In this table you will find 18 crystals of space group P3m1. I computed their mean nearest-neighbour distance, formation energy and density with PET-OMat-S, running UPET. The column with the mean atomic mass needs no calculation, since the formula already fixes it.

```
crystal,mean atomic mass (u),mean nearest-neighbour distance (Å),formation energy (eV/atom),density (g/cm³)
TaW2Mo2C5,80.1,2.20,-0.2179,12.432
AuPdSn2,135.2,2.79,-0.3492,10.123
Cu7SiGe,60.6,2.47,0.0034,8.149
ZrHfTi4N6,45.4,2.17,-1.7610,7.248
ZrVN2,42.5,2.17,-1.3572,6.722
AlIn2SbN2,67.7,2.17,-0.2983,5.962
GaB2Sb3,76.1,2.36,0.3559,5.794
Cd7HgSe8,101.2,2.69,-0.5700,5.599
B3SbAsN,40.5,1.88,0.4974,5.224
Ge7C,65.1,2.31,0.3397,5.173
AlB2Sb2As,61.2,2.25,0.1611,5.028
GaIn5As3P3,80.1,2.58,-0.2332,4.913
CoNiPCl,46.0,2.21,-0.1537,4.894
AlBAsN,31.7,1.81,-0.5598,4.147
AlGa2SbP2,58.4,2.43,-0.3089,4.097
AlGa2In3P6,58.1,2.44,-0.3251,4.086
AlGaInP3,50.7,2.42,-0.3930,3.718
TiSi3C4,22.5,1.91,-0.1679,3.342
```

- Where the mean nearest-neighbour distance is larger, the mean atomic mass is mostly higher as well.
- Not every pair fits. For AlGa2In3P6 and TaW2Mo2C5 the mean nearest-neighbour distance is 2.44 Å and 2.20 Å, the mean atomic mass 58.1 u and 80.1 u, so AlGa2In3P6 has the lower mean atomic mass in spite of its larger mean nearest-neighbour distance.
- I find the largest mean nearest-neighbour distance for AuPdSn2, at 2.79 Å, and the smallest for AlBAsN, at 1.81 Å.